Below are formation energy and mean nearest-neighbour distance for 18 crystals that contain indium. The values come from MACE-MPA-0 calculations run in MACE.

| crystal | formation energy (eV/atom) | mean nearest-neighbour distance (Å) |
|---|---|---|
| Y3InO6 (R3) | −3.17 | 2.22 |
| ScInB2O6 (R32) | −2.70 | 1.54 |
| ScInSiSnO7 (P1) | −2.47 | 1.84 |
| ScInCdO4 (Imma) | −2.27 | 2.17 |
| LaInPdO4 (I4mm) | −1.89 | 2.17 |
| In2O3 (Pnma) | −1.53 | 2.15 |
| In2CuSnO6 (P-6m2) | −1.38 | 2.03 |
| In3BrO4 (P4/mmm) | −1.34 | 2.31 |
| InSnBrO3 (Pmmm) | −1.17 | 2.15 |
| ScAl4InN6 (P3m1) | −1.17 | 1.94 |
| In2CdSe4 (spinel) | −0.55 | 2.72 |
| InPtSn (Pmmn) | −0.50 | 2.80 |
| GaInTeSe (Fmmm) | −0.41 | 2.74 |
| In2SbAs (Pmn2_1) | −0.17 | 2.73 |
| Ti3In (Pm-3n) | −0.13 | 2.71 |
| In2Ni3Ag (P-6m2) | −0.05 | 2.61 |
| InSn (Fd-3m) | 0.02 | 3.38 |
| InN (zinc blende) | 0.05 | 2.19 |

Sorting by mean nearest-neighbour distance brings out a trend. A larger mean nearest-neighbour distance generally means a higher formation energy. The tendency does not always hold. For Y3InO6, the mean nearest-neighbour distance is larger than for ScAl4InN6 (2.22 Å against 1.94 Å), and still its formation energy is lower (−3.17 eV/atom against −1.17 eV/atom).